**Calculated work function, mean nearest-neighbour distance, density of states near the Fermi level and maximum atomic spin moment for films with (001) faces that contain cobalt**

Here we look at 19 films with (001) faces that contain cobalt. For each one the table gives work function, mean nearest-neighbour distance, density of states near the Fermi level and maximum atomic spin moment, calculated with PBE using VASP 6.6.1.

```
crystal           crystal structure                     film  work function (eV)  mean nearest-neighbour distance (Å)  DOS within 0.2 eV of the Fermi level (states/eV per atom)  max. spin moment of an atom (μB)
MnFe2CoNi2(001)                P2/m                    6.1 Å                4.74                                 2.43                                                      0.762                               3.2
Fe2CoRh(001)                   Cmcm                    8.3 Å                4.79                                 2.46                                                      0.792                               3.1
Fe4Co(001)                   I4/mmm                   14.3 Å                3.89                                 2.45                                                      0.982                               2.9
FeCoNi(001)                    P2/m                   12.3 Å                4.91                                 2.47                                                      0.876                               2.8
MnFe2Co2(001)                  C2/m                    4.5 Å                4.18                                 2.37                                                      1.153                               2.8
Fe2Co3(001)                  I4/mmm                   21.3 Å                4.08                                 2.42                                                      0.676                               2.7
Fe2Co(001)                     Fmmm                   18.1 Å                4.75                                 2.44                                                      0.749                               2.7
Fe3Co2(001)                       –   9 Å, Co at the surface                4.56                                 2.46                                                      1.297                               2.5
Ga2FeCo3As2(001)                  –   9 Å, Fe at the surface                4.30                                 2.36                                                      0.812                               2.3
Al3CoPt4(001)                     –  10 Å, Co at the surface                4.91                                 2.55                                                      0.614                               2.0
CoNiPt(001)                    P2/m                   19.2 Å                5.02                                 2.54                                                      1.230                               1.9
Co2Ni2AuPt(001)                   –  13 Å, Au at the surface                5.05                                 2.53                                                      1.307                               1.9
Co(001)                         fcc                    8.8 Å                4.59                                 2.45                                                      1.193                               1.8
Co3Cu2(001)                    Immm                   12.6 Å                4.44                                 2.45                                                      1.023                               1.7
CoCu2(001)                   I4/mmm                    5.6 Å                4.67                                 2.49                                                      0.894                               1.7
CoRu(001)                      P2/m                   19.1 Å                4.97                                 2.53                                                      1.455                               1.5
AlCo2Cu2(001)                I4/mmm                   14.6 Å                4.46                                 2.46                                                      1.112                               0.9
CoSe2(001)                     Pa-3                    8.8 Å                4.64                                 2.38                                                      0.482                               0.7
Al2CoNi(001)                   Cmcm                    4.1 Å                4.71                                 2.47                                                      0.787                               0.0
```

The largest work function in this set belongs to Co2Ni2AuPt(001), and the smallest work function belongs to Fe4Co(001). Their values are 5.05 eV and 3.89 eV. Sorting the rows by work function reveals a pattern. Crystals whose work function is larger tend to have a mean nearest-neighbour distance that is larger, though not in every case. The tendency does not hold everywhere. Take MnFe2CoNi2(001) and AlCo2Cu2(001). The work function of MnFe2CoNi2(001) is 4.74 eV and that of AlCo2Cu2(001) is 4.46 eV, so MnFe2CoNi2(001) has the larger work function. Even so, the mean nearest-neighbour distance of MnFe2CoNi2(001) is smaller than that of AlCo2Cu2(001), 2.43 Å compared with 2.46 Å. For the work function, a mean of 4.99 eV holds for the 3 crystals that contain platinum, and a mean of 4.54 eV for the others.